# Results for films with (11-20) faces: band gap and surface energy

The band gap and surface energy in the following table are calculated values. They were obtained with PBEsol in Quantum ESPRESSO 7.5 for 16 films with (11-20) faces.

```
crystal,crystal structure,film,band gap (eV),surface energy (J/m²)
Cd2HgTe2Se(11-20),P3m1,4.5 Å,1.671,0.20
LiCoSeO(11-20),R3m,6.3 Å,0.000,0.79
PdPtSnSb(11-20),P3m1,6.2 Å,0.000,1.08
Zn3HgS4(11-20),P3m1,9.6 Å,1.638,0.33
Co2Cu(11-20),CdI2 type,6.2 Å,0.000,2.58
AgPt(11-20),R-3m,9.7 Å,0.000,1.81
TaInS2(11-20),P-6m2,8.2 Å,0.000,1.33
NiRu2(11-20),P-3m1,6.6 Å,0.000,2.91
CoCu(11-20),WC type,9.9 Å,0.000,2.33
WMoB4(11-20),R3m,7.5 Å,0.000,3.37
InAgSe2(11-20),P3m1,8.6 Å,0.819,0.18
MnTe(11-20),wurtzite,6.6 Å,0.000,0.37
AlGaHgO4(11-20),R3m,7.8 Å,1.272,0.45
AlGa4AsP4(11-20),R3m,3.9 Å,1.781,0.69
ZrHf3N4(11-20),R-3m,6.4 Å,0.000,3.03
CoNi(11-20),WC type,7.3 Å,0.000,2.94
```

If you compare the band gap and the surface energy column, you will see that a larger band gap mostly goes with a lower surface energy. One exception is AlGa4AsP4(11-20), whose band gap of 1.781 eV is larger than the 0.819 eV of InAgSe2(11-20), whilst its surface energy, 0.69 J/m², is higher than 0.18 J/m². Of all crystals in the table, WMoB4(11-20) has the highest surface energy (3.37 J/m²), and InAgSe2(11-20) has the lowest surface energy (0.18 J/m²).